### Values of change in volume per atom and distance to the site's neighbours for bismuth-doped crystals

The table below lists the change in volume per atom and distance to the site's neighbours of 10 bismuth-doped crystals, calculated with PBEsol in VASP.

| crystal | crystal structure | defect | change in volume (%) | mean distance to neighbours (Å) |
|---|---|---|---|---|
| Cd2TeSe | P3m1 | Bi-doped, cell of 36 atoms | 0.3 | 2.824 |
| TlPbI3 | Cmcm | Bi-doped, cell of 30 atoms | 0.4 | 3.147 |
| Pt3Sn | Cmmm | Bi-doped, −1.5% biaxial strain in the (110) plane, cell of 32 atoms | 0.9 | 2.875 |
| Si2Ge | P-3m1 | Bi-doped, +1% biaxial strain in the (0001) plane, cell of 24 atoms | 1.0 | 2.660 |
| BeCd2HgSe4 | Pmm2 | Bi-doped, cell of 32 atoms | 1.7 | 2.694 |
| SnC | P6_3mc | Bi-doped, cell of 32 atoms | 1.7 | 2.310 |
| WO3 | P-42_1m | Bi-doped, cell of 32 atoms | 2.7 | 2.040 |
| TiMoN2 | P-6m2 | Bi-doped, cell of 36 atoms | 3.8 | 2.365 |
| MgZnCdO3 | P3m1 | Bi-doped, −1% biaxial strain in the (0001) plane, cell of 24 atoms | 4.6 | 2.291 |
| Mg3Zn2O5 | I4/mmm | Bi-doped, cell of 50 atoms | 4.8 | 2.314 |

Of the crystals listed, Bi-doped Mg3Zn2O5 has the largest change in volume per atom, at 4.8 %, and Bi-doped Cd2TeSe has the smallest, at 0.3 %. Crystals with a larger distance to the site's neighbours generally have a smaller change in volume per atom.

Against this tendency, the change in volume per atom of Bi-doped Mg3Zn2O5 is larger than that of Bi-doped WO3, 4.8 % as opposed to 2.7 %, even though Bi-doped Mg3Zn2O5 has the larger distance to the site's neighbours of the two (2.314 Å as opposed to 2.040 Å). Although the distance to the site's neighbours of Bi-doped SnC (2.310 Å) is close to that of Bi-doped Mg3Zn2O5 (2.314 Å), the two crystals differ markedly in change in volume per atom, with 1.7 % and 4.8 %. Separating the 3 crystals that contain oxygen from the rest gives mean change in volume per atom values of 4.0 % and 1.4 % respectively.